For 11 crystals that contain antimony, the table gives the minimum direct gaps as calculated with PBE0 in VASP. A relaxation with r2SCAN provides the crystal structures used here. The mean atomic mass is fixed by the formula and needs no calculation.

| crystal | structure | mean atomic mass (u) | minimum direct gap (eV) |
|---|---|---|---|
| AgSbS2 | C2/c | 73.44 | 2.97 |
| Na4HgSb2 | R-3m | 76.58 | 2.11 |
| B5Sb2P3 | R3m | 39.05 | 2.77 |
| MgSiSbAs | I2_12_12_1 | 62.27 | 1.87 |
| In5SbP4 | I-4m2 | 81.98 | 1.30 |
| Y4Sb2Te3 | P-43m | 109.10 | 1.14 |
| Ca2AuSb | Heusler | 99.72 | 1.19 |
| Ga3SbAs2 | I-4m2 | 80.13 | 1.48 |
| AlIn5Sb6 | Cm | 110.97 | 1.13 |
| AlGa2SbAs2 | P3m1 | 73.01 | 1.18 |
| Ga2SbAs | P-4m2 | 84.03 | 1.31 |

The data show a broad trend in which the mean atomic mass is lower where the minimum direct gap is larger. The tendency does not hold for Ga3SbAs2 and AlGa2SbAs2. With a minimum direct gap of 1.48 eV, Ga3SbAs2 exceeds AlGa2SbAs2 (1.18 eV) in this respect, but its mean atomic mass of 80.13 u is higher than that of AlGa2SbAs2, which is 73.01 u.